This table holds calculated density and lattice parameter a for 15 crystals with the bcc structure. The method was r2SCAN+rVV10, run in VASP.

| crystal | density (g/cm³) | a (Å) |
|---|---|---|
| Sb | 7.5 | 3.77 |
| Al | 2.8 | 3.18 |
| W | 19.2 | 3.17 |
| Cr | 7.6 | 2.83 |
| Rh | 12.2 | 3.04 |
| Ru | 12.1 | 3.03 |
| Os | 21.8 | 3.07 |
| Cu | 9.3 | 2.84 |
| Au | 18.8 | 3.26 |
| Mo | 10.2 | 3.15 |
| Ti | 4.6 | 3.25 |
| Ir | 21.7 | 3.09 |
| Ni | 9.3 | 2.76 |
| Ta | 16.7 | 3.30 |
| Pt | 21.0 | 3.13 |

- The table shows no clear relation between the density and the lattice parameter a.
- The lattice parameter a ranges from 2.76 Å for Ni to 3.77 Å for Sb.
- Sb and Cr have nearly the same density, 7.5 g/cm³ and 7.6 g/cm³. Their lattice parameter a differs clearly, 3.77 Å against 2.83 Å.